Formation energy and bulk modulus, calculated for crystals of space group Immm

The table gives formation energy and bulk modulus for 11 crystals of space group Immm, calculated with PET-OMat-S in UPET.

```
crystal       formation energy (eV/atom)  bulk modulus (GPa)
Ni2Cu3                             0.013               167.3
MnFeNiPt5                         -0.275               170.4
Hf2TaC3                           -0.926               257.1
Hf2VC3                            -0.728               241.1
Cr3CN2                            -0.228               174.6
Al3CoNiRh                         -0.744               170.1
Zr2HfTi2N5                        -1.765               251.4
Hf2NbC3                           -0.867               246.8
Zr2VCN2                           -1.230               226.8
GaSb                               0.046                48.0
Co2NiPd2Si10                      -0.342               142.7
```

At the ends of the bulk modulus range stand GaSb, with 48.0 GPa, and Hf2TaC3, with 257.1 GPa. Crystals with a higher formation energy mostly have a lower bulk modulus. An exception is Cr3CN2. Its formation energy, -0.228 eV/atom, is higher than that of Al3CoNiRh, -0.744 eV/atom, but its bulk modulus, 174.6 GPa, is higher than the 170.1 GPa of Al3CoNiRh. Hf2NbC3 and Zr2VCN2 are also an exception: Hf2NbC3 has the higher formation energy (-0.867 eV/atom against -1.230 eV/atom), yet its bulk modulus is higher (246.8 GPa against 226.8 GPa). Some of these crystals exist only on paper, and calculations like these do not tell whether all of them can be made.